Mean nearest-neighbour distance and density of states near the Fermi level of crystals of space group I4/mmm

Below are calculated values of mean nearest-neighbour distance and density of states near the Fermi level for 10 crystals of space group I4/mmm. The calculations used LDA in VASP 6.6.1.

| crystal | mean nearest-neighbour distance (Å) | DOS within 0.2 eV of the Fermi level (states/eV per atom) |
|---|---|---|
| CaRu2Ge2 | 2.5723 | 0.49 |
| Hf4TaC5 | 2.2477 | 0.19 |
| Zr4TaC5 | 2.2629 | 0.21 |
| Ti3Nb2N5 | 2.0982 | 0.43 |
| Ti3WC4 | 2.1308 | 0.29 |
| CdBi2 | 3.2524 | 0.57 |
| Nb2W2Mo | 2.7261 | 0.53 |
| Al5Ni2 | 2.5484 | 0.32 |
| Ti4TaC5 | 2.1207 | 0.22 |
| ThOs2Ge2 | 2.6064 | 0.55 |

Crystals with a higher density of states near the Fermi level mostly have a larger mean nearest-neighbour distance as well. The tendency has exceptions. Ti3Nb2N5 has a higher density of states near the Fermi level than Zr4TaC5, at 0.43 states/eV per atom against 0.21 states/eV per atom. Yet its mean nearest-neighbour distance is smaller, at 2.0982 Å against 2.2629 Å.